### Films with (10-10) faces compared by mean nearest-neighbour distance and surface energy

The table lists the mean nearest-neighbour distance and surface energy of 14 films with (10-10) faces, calculated with CHGNet 0.3.0 in the chgnet package.

| crystal | crystal structure | film | mean nearest-neighbour distance (Å) | surface energy (J/m²) |
|---|---|---|---|---|
| ZrHfN2(10-10) | R-3m | 3.7 Å | 2.132 | 1.4 |
| AlN(10-10) | P6_3/mmc | 14.3 Å | 1.889 | 1.4 |
| CuPt(10-10) | R-3m | 4.7 Å | 2.552 | 1.2 |
| HfN(10-10) | NiAs type | 5.4 Å | 2.195 | 1.0 |
| GaN(10-10) | wurtzite | 8.4 Å | 1.903 | 1.0 |
| RhPb(10-10) | P6/mmm | 16.4 Å | 2.753 | 0.8 |
| VP(10-10) | NiAs type | 10.9 Å | 2.356 | 0.7 |
| Ti(10-10) | hcp | 10.1 Å | 2.720 | 0.6 |
| ZnS(10-10) | P6_3mc | 4.4 Å | 2.219 | 0.6 |
| CuBi(10-10) | NiAs type | 15.0 Å | 2.687 | 0.4 |
| MgZnSe2(10-10) | P6_3mc | 7.2 Å | 2.440 | 0.3 |
| FeTe(10-10) | NiAs type | 10.7 Å | 2.575 | 0.3 |
| MnPdTe2(10-10) | P-3m1 | 3.6 Å | 2.743 | 0.2 |
| KAu2(10-10) | P6_3/mmc | 5.0 Å | 2.981 | 0.1 |

The surface energy mostly falls as the mean nearest-neighbour distance rises: a larger mean nearest-neighbour distance tends to come with a lower surface energy. RhPb(10-10) goes against this: its mean nearest-neighbour distance is larger than that of MgZnSe2(10-10) (2.753 Å against 2.440 Å), yet its surface energy is higher (0.8 J/m² against 0.3 J/m²). CuPt(10-10) and ZnS(10-10) form one more exception, as CuPt(10-10) has the larger mean nearest-neighbour distance of the two (2.552 Å and 2.219 Å) but a higher surface energy (1.2 J/m² and 0.6 J/m²). For the 4 crystals that contain nitrogen, the surface energy averages 1.2 J/m². For the others it averages 0.5 J/m². The mean nearest-neighbour distance hardly separates CuPt(10-10) (2.552 Å) from FeTe(10-10) (2.575 Å), but the surface energy does: 1.2 J/m² against 0.3 J/m².